The table lists 14 crystals of space group P3m1 with their density and mean nearest-neighbour distance, calculated with LDA in CP2K 2026.2.

```
crystal,density (g/cm³),mean nearest-neighbour distance (Å)
Bi5SbTe5Se,8.155,3.045
Ge2Sb2Te5,6.556,2.923
CaSn2BiAs,6.393,2.934
MgGe2SnTe5,6.272,2.889
Ge3Se4S2,5.350,2.484
GeSnSeS,5.344,2.614
Ti3Se4S2,5.037,2.455
SiSnSbN,4.871,2.088
B3AsP2,3.924,1.954
Sc2BN3,3.531,1.812
Si5Sn,3.330,2.362
Si3C,2.825,2.002
Mg3SiSe,2.811,2.649
Al6AsP5,2.660,2.356
```

Crystals with a larger mean nearest-neighbour distance mostly have a higher density as well. The tendency does not hold for Mg3SiSe and SiSnSbN. Although Mg3SiSe has the larger mean nearest-neighbour distance, 2.649 Å compared with 2.088 Å, its density of 2.811 g/cm³ is lower than the 4.871 g/cm³ of SiSnSbN. Averaged over the 3 crystals that contain tellurium, the density is 6.994 g/cm³. For the remaining crystals the mean is 4.189 g/cm³.